Below are mean nearest-neighbour distance, minimum optical phonon frequency and maximum zone-centre phonon frequency without LO shift for 10 crystals of space group P3m1, as obtained from calculations with r2SCAN in the unnamed plane-wave code.

\begin{tabular}{lrrr}
\hline
crystal & mean nearest-neighbour distance (Å) & min. optical phonon at Γ (cm⁻¹) & max. phonon at Γ, no LO shift (cm⁻¹) \\
\hline
Mg3BiSb & 2.914 & 67.1 & 246 \\
Cd3HgS4 & 2.548 & 24.9 & 293 \\
AlGaIn2Sb4 & 2.726 & 27.7 & 311 \\
Zn2Cd2SeS3 & 2.421 & 33.9 & 329 \\
AlNiRh & 2.466 & 102.2 & 392 \\
SiGe7 & 2.429 & 53.9 & 402 \\
Al5GaAs3P3 & 2.396 & 52.1 & 465 \\
ZrNbN & 2.224 & 136.1 & 506 \\
TiMoN & 2.080 & 182.4 & 584 \\
MgZnHgO3 & 1.994 & 23.5 & 598 \\
\hline
\end{tabular}

Mg3BiSb has the largest mean nearest-neighbour distance, at 2.914 Å. MgZnHgO3 has the smallest, at 1.994 Å. The data show a tendency for mean nearest-neighbour distance to decrease as maximum zone-centre phonon frequency without LO shift increases: entries with a higher maximum zone-centre phonon frequency without LO shift mostly have a smaller mean nearest-neighbour distance. Compared with Cd3HgS4, AlGaIn2Sb4 has a higher maximum zone-centre phonon frequency without LO shift (311 cm⁻¹ against 293 cm⁻¹) but a larger mean nearest-neighbour distance (2.726 Å against 2.548 Å), contrary to the tendency.